### Results of a calculation of density and mean nearest-neighbour distance for crystals that contain oxygen

For this numerical experiment the density and mean nearest-neighbour distance of 18 crystals that contain oxygen were calculated with PET-MAD-S 1.6, using UPET 0.3.1, and the results are collected in the following table.

| crystal | density (g/cm³) | mean nearest-neighbour distance (Å) |
|---|---|---|
| HfPbO3 (P4mm) | 10.084 | 2.1352 |
| HfWO4 (Pmmm) | 9.911 | 2.0203 |
| NbWO4 (I-4m2) | 8.314 | 1.9918 |
| ZrHf2TiO8 (P-4m2) | 7.939 | 2.0175 |
| Ta3NbO10 (Pmm2) | 7.595 | 1.9200 |
| ZrHfNb2O8 (P-4m2) | 7.469 | 2.0538 |
| ZrWO4 (I-4m2) | 7.312 | 2.0225 |
| TiPbSO2 (P4/mmm) | 6.936 | 2.2330 |
| PaBa2YO6 (Fm-3m) | 6.744 | 2.3615 |
| Ag3SeNO3 (R3c) | 6.492 | 1.8676 |
| SrTiO3 (Imma) | 5.118 | 2.0913 |
| ScAl2InO6 (P2_1/c) | 4.736 | 1.8367 |
| YScO3 (R3c) | 4.707 | 2.0979 |
| Ge2N2O (Cmc2_1) | 4.572 | 1.7836 |
| ZrTiO4 (C2/m) | 4.207 | 1.9122 |
| Cs3VO4 (I-42m) | 4.154 | 2.1787 |
| W2MoS8O (Cmmm) | 3.926 | 2.2656 |
| GeSnO4 (C2) | 3.775 | 1.7818 |

At the upper end of the mean nearest-neighbour distance values stands PaBa2YO6 with 2.3615 Å, and at the lower end stands GeSnO4 with 1.7818 Å. In the present set, the density varies without any clear dependence on the mean nearest-neighbour distance. The comparison of HfWO4 with ZrWO4 shows that a similar mean nearest-neighbour distance (2.0203 Å and 2.0225 Å) can go along with a distinctly different density (9.911 g/cm³ and 7.312 g/cm³).